Computed formation energy and lattice parameter c of selected crystals of space group P6_3/mcm that contain lead

The formation energy and lattice parameter c in this table were calculated for 7 crystals of space group P6_3/mcm that contain lead with PBE. The calculations were run in VASP 6.6.1. Unlike the other columns, the mean atomic mass comes from the formula alone and not from the calculations.

```
crystal      formation energy (eV/atom)  c (Å)  mean atomic mass (u)
La5NiPb3                         -0.547   7.17                152.76
Dy5NiPb3                         -0.533   6.68                165.87
Ho5NiPb3                         -0.524   6.65                167.22
Pr5NiPb3                         -0.505   7.00                153.87
La3Dy2CoPb3                      -0.469   6.84                158.03
Ho5CoPb3                         -0.466   6.62                167.24
Zr2V3Pb4                          0.227   6.02                129.34
```

Among these crystals, La5NiPb3 has the largest lattice parameter c, at 7.17 Å, and Zr2V3Pb4 the smallest, at 6.02 Å. Where the formation energy is higher, the lattice parameter c is mostly smaller. Not every pair follows the pattern. For Pr5NiPb3 and Dy5NiPb3, the formation energies are -0.505 eV/atom and -0.533 eV/atom, so Pr5NiPb3 has the higher formation energy, yet the lattice parameters c are 7.00 Å and 6.68 Å, and the lattice parameter c of Pr5NiPb3 is the larger one. The tendency is broken again by La3Dy2CoPb3 and Ho5NiPb3. With -0.469 eV/atom, the formation energy of La3Dy2CoPb3 is higher than the -0.524 eV/atom of Ho5NiPb3, whereas its lattice parameter c is larger, at 6.84 Å compared with 6.65 Å. For the 4 crystals in the table that contain nickel, the mean lattice parameter c comes to 6.88 Å. The remaining crystals have a mean of 6.49 Å.